The band gap and mean nearest-neighbour distance of crystals that contain oxygen from calculations

In this section we compare 6 crystals that contain oxygen. With vdW-DF-cx in SIESTA, we calculate their band gap and mean nearest-neighbour distance, which the table lists. We obtain the mean atomic mass from the formula, not from the calculations.

```
crystal	structure	band gap (eV)	mean atomic mass (u)	mean nearest-neighbour distance (Å)
ZrNbPb2O6	I4mm	0.000	69	2.17
ZrWO4	P4/mmm	0.000	57	2.14
Na2ReMoO6	R-3	0.000	42	2.06
Nb2O5	I4/mmm	0.901	38	1.91
GeO2	P6_422	2.863	35	1.77
Y2AsPO8	I-4m2	3.897	34	1.75
```

Crystals with a larger band gap tend to have a smaller mean nearest-neighbour distance.